**Computed mean nearest-neighbour distance, density and band gap for crystals of space group P3m1**

In this section I turn to 10 crystals of space group P3m1. Their mean nearest-neighbour distance, density and band gap, as listed below, come from calculations with PBE that I carried out in the unnamed plane-wave code. Note that only the mean atomic mass is not calculated here: it is determined by the formula.

| crystal | mean nearest-neighbour distance (Å) | mean atomic mass (u) | density (g/cm³) | band gap (eV) |
|---|---|---|---|---|
| HgPbTeSe | 2.84 | 153.59 | 6.52 | 0.00 |
| GeSn3 | 2.75 | 107.19 | 5.34 | 0.00 |
| HfWCN | 2.22 | 97.09 | 14.24 | 0.00 |
| Cd3HgSeS3 | 2.59 | 89.12 | 5.45 | 0.33 |
| Sr3SiSe | 3.12 | 73.98 | 3.47 | 0.52 |
| ZnBe2Cd3Se5S | 2.42 | 70.63 | 4.95 | 0.70 |
| Al3Ga4InAs8 | 2.49 | 67.13 | 4.59 | 0.34 |
| Nb3VC2 | 2.15 | 58.95 | 7.30 | 0.00 |
| FeCoNi | 2.50 | 57.82 | 8.57 | 0.00 |
| SiC7 | 1.58 | 14.02 | 3.39 | 1.27 |

By and large, band gap and density run against each other in this table. A counterexample: Cd3HgSeS3 (band gap 0.33 eV, density 5.45 g/cm³) and GeSn3 (band gap 0.00 eV, density 5.34 g/cm³). The band gap of Cd3HgSeS3 is larger, yet its density is higher.

As is common with PBE, the calculated band gaps are usually smaller than those found in measurements. As is typical of PBE, the calculated volumes are usually a little too large, and the densities correspondingly a little too low.